We calculated the density, bulk modulus and volume per atom of 16 crystals of space group P4/mmm. The calculations used PBEsol and were run in the unnamed code. Whether every crystal in this list can be made is not shown by these calculations. Some are known only on paper.

| crystal | density (g/cm³) | bulk modulus (GPa) | volume per atom (Å³) |
|---|---|---|---|
| TaW2Mo | 16.73 | 284 | 16.00 |
| LaSc2S4I | 3.38 | 54 | 29.74 |
| Ca2ZrTiO6 | 4.17 | 177 | 12.54 |
| ZrNbMo2N4 | 8.54 | 323 | 10.50 |
| KSrNb2O6 | 5.30 | 191 | 12.81 |
| YInF6 | 3.46 | 83 | 19.07 |
| TiRu2W | 12.58 | 280 | 14.31 |
| Cd2AsH | 7.00 | 70 | 17.83 |
| TiAl2Cu | 4.81 | 127 | 14.28 |
| NiCu | 9.42 | 201 | 10.78 |
| Al3Ag | 4.82 | 93 | 16.25 |
| TaMo2 | 12.91 | 259 | 15.99 |
| Sc2GaCu | 5.31 | 93 | 17.45 |
| TiTaAl5W | 7.27 | 141 | 15.63 |
| Mg2AsH | 3.21 | 62 | 16.09 |
| Cs2AuPCl6 | 4.42 | 31 | 26.52 |

The bulk modulus and the density tend to rise together. A higher bulk modulus usually comes with a higher density. An exception to the trend: Ca2ZrTiO6 has a higher bulk modulus than Cd2AsH (177 GPa against 70 GPa), but a lower density (4.17 g/cm³ against 7.00 g/cm³). ZrNbMo2N4 and TaMo2 also break the trend. ZrNbMo2N4 has the higher bulk modulus (323 GPa against 259 GPa), but its density is lower (8.54 g/cm³ against 12.91 g/cm³). Of all crystals in the table, ZrNbMo2N4 has the highest bulk modulus and Cs2AuPCl6 the lowest.